### Calculated band gap and mean nearest-neighbour distance of sheets that contain nitrogen

The table contains 7 sheets that contain nitrogen. For each crystal it shows the band gap and mean nearest-neighbour distance, calculated with PBE in CP2K.

| crystal | band gap (eV) | mean nearest-neighbour distance (Å) |
|---|---|---|
| Sc4NCl4O | 0.00 | 2.3785 |
| La2CIBrN | 0.00 | 2.3054 |
| Ti4BrN4Cl3 | 0.61 | 2.1712 |
| Sn4BrN4Cl3 | 0.93 | 2.3394 |
| Zr4BrN4Cl3 | 1.87 | 2.3270 |
| Hf2BrN2Cl | 2.20 | 2.3531 |
| Hf4BrN4Cl3 | 2.30 | 2.2923 |

For these crystals, the band gap and the mean nearest-neighbour distance are not related in any obvious way.